We calculated the maximum zone-centre phonon frequency without LO shift, mean nearest-neighbour distance and density of 8 crystals that contain magnesium with CHGNet 0.3.0+D3(BJ), running the chgnet package, and the values are set out in the table below.

| crystal | structure | max. phonon at Γ, no LO shift (cm⁻¹) | mean nearest-neighbour distance (Å) | density (g/cm³) |
|---|---|---|---|---|
| Mg2SeS | P3m1 | 317.4 | 2.47 | 2.767 |
| MgHgI4 | P-4m2 | 275.4 | 2.79 | 5.183 |
| SrMg2N2 | P-3m1 | 465.4 | 2.26 | 3.881 |
| MgZnSeS | P3m1 | 306.9 | 2.38 | 3.693 |
| MgTe | zinc blende | 163.2 | 2.77 | 3.836 |
| Mg2CdN2 | P-3m1 | 450.5 | 2.18 | 5.033 |
| MgAgP | Pnma | 314.2 | 2.57 | 5.342 |
| MgI2 | CdI2 type | 164.6 | 2.90 | 4.643 |

As a tendency, the maximum zone-centre phonon frequency without LO shift decreased across the table as the mean nearest-neighbour distance increased. An exception was found in Mg2SeS and MgZnSeS. Although the mean nearest-neighbour distance was larger for Mg2SeS (2.47 Å) than for MgZnSeS (2.38 Å), the maximum zone-centre phonon frequency without LO shift of Mg2SeS was higher: 317.4 cm⁻¹ against 306.9 cm⁻¹. Among the crystals of the table, MgI2 had the largest mean nearest-neighbour distance, at 2.90 Å, and Mg2CdN2 the smallest, at 2.18 Å.